The table below lists the mean nearest-neighbour distance and density of 9 crystals that contain antimony, as calculated with r2SCAN+rVV10 in VASP. The mean atomic mass listed here is derived from the formula, not computed by the workflow.

```
crystal      structure  mean atomic mass (u)  mean nearest-neighbour distance (Å)  density (g/cm³)
AlIn2Sb3          P3m1                   104                                 2.74              5.2
Sb4Te2Se3S          Pm                   101                                 2.78              5.8
AlIn2Sb2As        P3m1                    96                                 2.66              5.2
Ga2In2SbAs3       P3m1                    89                                 2.56              5.5
BSb               P3m1                    66                                 2.25              6.0
BSb           P6_3/mmc                    66                                 2.15              4.7
Ge2SnSb2S6         R3m                    64                                 2.61              4.5
InGe2SbS5         P3m1                    60                                 2.58              4.5
AlBSbN           P-6m2                    43                                 2.00              3.6
```

Of the crystals in the table, BSb (P3m1) has the highest density, at 6.0 g/cm³, and AlBSbN the lowest density, at 3.6 g/cm³. Across the table, crystals with a higher density mostly have a higher mean atomic mass as well, although the link is not strict.

Not every pair fits the tendency. The density of BSb (P3m1) (6.0 g/cm³) is higher than that of AlIn2Sb3 (5.2 g/cm³), but the mean atomic mass of BSb (P3m1), 66 u, is lower than the 104 u found for AlIn2Sb3. The atoms of AlIn2Sb3 are heavier than those of BSb (P3m1), yet AlIn2Sb3 is less dense. The reason lies in the volume, since each atom occupies 32.85 Å³ in AlIn2Sb3 and only 18.22 Å³ in BSb (P3m1), and density follows from mass divided by volume per atom.